I used the unnamed code with PBEsol to calculate the outward shift of the neighbours and density of states near the Fermi level of 12 point defects in crystals that contain copper, and the table lists the results.

<table>
<tr><th>crystal</th><th>crystal structure</th><th>defect</th><th>mean outward shift of neighbours (Å)</th><th>DOS within 0.4 eV of the Fermi level (states/eV per atom)</th></tr>
<tr><td>ZnCuS2</td><td>P-4m2</td><td>S vacancy, cell of 31 atoms</td><td>0.547</td><td>0.49</td></tr>
<tr><td>TiCu</td><td>P4/mmm</td><td>Ti-on-Cu antisite, cell of 32 atoms</td><td>0.054</td><td>1.17</td></tr>
<tr><td>FeCuSe2</td><td>P-42m</td><td>Cu-on-Fe antisite, cell of 32 atoms</td><td>0.046</td><td>0.47</td></tr>
<tr><td>CuPd2Sn</td><td>P4/mmm</td><td>Sn-on-Pd antisite, cell of 32 atoms</td><td>0.043</td><td>0.43</td></tr>
<tr><td>CuAu5Sn6</td><td>C2/m</td><td>Sn vacancy (next to 4 Au and 2 Cu), cell of 35 atoms</td><td>0.030</td><td>0.39</td></tr>
<tr><td>Cu6RhIr</td><td>P-6m2</td><td>Rh-on-Cu antisite (site 1 of 2), cell of 24 atoms</td><td>0.020</td><td>0.90</td></tr>
<tr><td>Zn2NiCu</td><td>Pmmm</td><td>Ni vacancy, cell of 31 atoms</td><td>-0.014</td><td>0.38</td></tr>
<tr><td>ZnCu</td><td>R-3m</td><td>Cu-on-Zn antisite, cell of 32 atoms</td><td>-0.020</td><td>0.28</td></tr>
<tr><td>MnCuSb</td><td>I-4m2</td><td>Mn-on-Sb antisite, cell of 24 atoms</td><td>-0.029</td><td>0.47</td></tr>
<tr><td>Al6Cu5Ir</td><td>Pmmm</td><td>Cu vacancy (next to 8 Al and 6 Cu), cell of 23 atoms</td><td>-0.036</td><td>0.26</td></tr>
<tr><td>Cu3Ag3Sn2</td><td>Pm</td><td>Ag vacancy (site 2 of 3), cell of 31 atoms</td><td>-0.072</td><td>0.28</td></tr>
<tr><td>CdCuAsBr</td><td>–</td><td>Cu vacancy, sheet, cell of 35 atoms</td><td>-0.647</td><td>0.24</td></tr>
</table>

At 0.547 Å, the outward shift of the neighbours of the S vacancy in ZnCuS2 is the largest in the set. The smallest outward shift of the neighbours belongs to the Cu vacancy in CdCuAsBr, with -0.647 Å. A higher density of states near the Fermi level usually goes together with a larger outward shift of the neighbours in this table. Compared with the Cu-on-Fe antisite in FeCuSe2, the Rh-on-Cu antisite in Cu6RhIr has a higher density of states near the Fermi level, 0.90 states/eV per atom against 0.47 states/eV per atom. Its outward shift of the neighbours, however, is smaller: 0.020 Å for the Rh-on-Cu antisite in Cu6RhIr and 0.046 Å for the Cu-on-Fe antisite in FeCuSe2. Crystals that contain zinc, of which there are 3, average 0.171 Å in outward shift of the neighbours, while the others average -0.066 Å.